Calculations with PET-OMAD-S in UPET gave the volume per atom and Young's modulus shown here. The table contains 7 crystals that contain aluminium.

| crystal | structure | volume per atom (Å³) | Young's modulus (GPa) |
|---|---|---|---|
| Al2O3 | C2/m | 9.435 | 260.9 |
| ScAl6GaN8 | Pm | 11.016 | 249.8 |
| Ti3AlGe | Pm-3m | 19.898 | 90.5 |
| Ba2SrAl3Ge3H3 | R3 | 20.102 | 84.8 |
| Al5As3P2 | Cm | 21.861 | 97.1 |
| AlGa2As3 | Cmc2_1 | 22.784 | 91.8 |
| AlIn4SbAs2P2 | C2 | 26.896 | 70.8 |

Crystals with a larger volume per atom mostly have a lower Young's modulus. This is a tendency, and exceptions occur. Al5As3P2 and Ti3AlGe go against this tendency. Al5As3P2 has the larger volume per atom of the two (21.861 Å³ against 19.898 Å³). Yet its Young's modulus is higher (97.1 GPa against 90.5 GPa). Likewise, AlGa2As3 runs against the tendency when compared with Ba2SrAl3Ge3H3. Its volume per atom of 22.784 Å³ is larger than the 20.102 Å³ of Ba2SrAl3Ge3H3. Its Young's modulus of 91.8 GPa is higher than the 84.8 GPa of Ba2SrAl3Ge3H3.